For 9 films with (11-20) faces that contain carbon we calculated the ionisation energy and electron affinity with r2SCAN, running GPAW, and the results are summarised below. All structures were relaxed with PBEsol before these calculations.

```
crystal,crystal structure,film,ionisation energy (eV),electron affinity (eV)
SiC2(11-20),P-3m1,4.4 Å,4.88,4.577
Si2Ge5C(11-20),P3m1,7.5 Å,5.10,4.534
Al2CO(11-20),R3m,9.7 Å,5.01,4.524
Si2GeC(11-20),P3m1,3.4 Å,4.66,4.519
SiGe2C(11-20),P3m1,7.1 Å,4.59,4.280
SnGeSiC(11-20),P3m1,7.4 Å,4.73,4.254
Al2TeC(11-20),R3m,7.2 Å,4.80,3.703
HfSiC2(11-20),P3m1,8.3 Å,4.07,2.831
Y2H2C(11-20),P-3m1,3.6 Å,2.60,1.497
```

At the top end, SiC2(11-20) reaches an electron affinity of 4.577 eV, and at the bottom end Y2H2C(11-20) has 1.497 eV. Crystals with a higher ionisation energy tend to have a larger electron affinity as well. Not every pair fits. Al2TeC(11-20) has an ionisation energy of 4.80 eV and Si2GeC(11-20) one of 4.66 eV, yet the electron affinity of Al2TeC(11-20) (3.703 eV) is smaller than that of Si2GeC(11-20) (4.519 eV).